The distance to the site's neighbours, maximum atomic spin moment, change in volume per atom and maximum gap near the Fermi level given here for 9 point defects in crystals that contain hafnium are computed values. They come from PBE calculations carried out with VASP 6.6.1.

| crystal | crystal structure | defect | mean distance to neighbours (Å) | max. spin moment of an atom (μB) | change in volume (%) | max. gap near the Fermi level (eV) |
|---|---|---|---|---|---|---|
| Zr3HfO8 | I-42m | 16.7% Bi | 2.21 | 0.2 | 3.1 | 3.064 |
| HfTi3O8 | P2/m | 12.5% F | 2.17 | 0.4 | 2.7 | 2.251 |
| Hf2GeO6 | C222 | 16.7% N | 2.03 | 0.5 | 2.5 | 2.930 |
| Ba2HfTiO6 | Amm2 | 16.7% N | 2.10 | 0.5 | 1.5 | 1.647 |
| Hf3Si3N8 | R3 | 6.25% C | 1.91 | 0.4 | 1.2 | 1.526 |
| HfO2 | P2_1/c | 25% Nb | 2.14 | 0.7 | -1.0 | 2.885 |
| MgHfN2 | I-42d | Al-doped, cell of 32 atoms | 1.93 | 0.1 | -1.8 | 2.540 |
| HfSnO4 | P-4m2 | V-doped, cell of 24 atoms | 1.87 | 0.8 | -2.2 | 1.274 |
| ZrHfSi2O8 | I-4m2 | 25% B | 1.49 | 0.2 | -2.4 | 4.211 |

The distance to the site's neighbours generally increases with the change in volume per atom. This holds for most, though not necessarily all, of the crystals. An example against the trend is Hf2GeO6 with 16.7% N. Its change in volume per atom of 2.5 % exceeds the -1.0 % of HfO2 with 25% Nb. Its distance to the site's neighbours of 2.03 Å is nonetheless smaller than that of HfO2 with 25% Nb, which is 2.14 Å.